For 9 crystals that contain oxygen, the minimum direct gap, density and mean nearest-neighbour distance were computed with HSE06, using VASP 6.6.1. The results are given in the table.

<table>
<tr><th>crystal</th><th>structure</th><th>minimum direct gap (eV)</th><th>density (g/cm³)</th><th>mean nearest-neighbour distance (Å)</th></tr>
<tr><td>SiO2</td><td>rutile</td><td>7.78</td><td>4.3</td><td>1.757</td></tr>
<tr><td>Li2MoO4</td><td>spinel</td><td>5.65</td><td>3.9</td><td>1.872</td></tr>
<tr><td>Sn2Bi2O7</td><td>Fd-3m</td><td>4.24</td><td>8.5</td><td>2.127</td></tr>
<tr><td>AlCuO2</td><td>P6_3/mmc</td><td>3.99</td><td>5.1</td><td>1.876</td></tr>
<tr><td>Y2CuAgO4</td><td>P-6m2</td><td>3.89</td><td>5.4</td><td>2.026</td></tr>
<tr><td>Sr3MgO4</td><td>Pm-3m</td><td>3.48</td><td>4.7</td><td>2.502</td></tr>
<tr><td>NaTaO2</td><td>P6_3/mmc</td><td>2.37</td><td>9.0</td><td>2.187</td></tr>
<tr><td>BaBiO3</td><td>R-3</td><td>2.05</td><td>8.0</td><td>2.250</td></tr>
<tr><td>ZrSeO</td><td>P4/nmm</td><td>1.32</td><td>7.0</td><td>2.421</td></tr>
</table>

- Sr3MgO4 has the largest mean nearest-neighbour distance in the table (2.502 Å), and SiO2 the smallest (1.757 Å).
- The mean nearest-neighbour distance and the minimum direct gap tend to move in opposite directions here: a larger mean nearest-neighbour distance usually comes with a smaller minimum direct gap.
- The trend does not hold for Sr3MgO4 and BaBiO3. The mean nearest-neighbour distance is 2.502 Å for Sr3MgO4 and 2.250 Å for BaBiO3, while the minimum direct gap is 3.48 eV and 2.05 eV respectively, so the minimum direct gap of Sr3MgO4 is larger.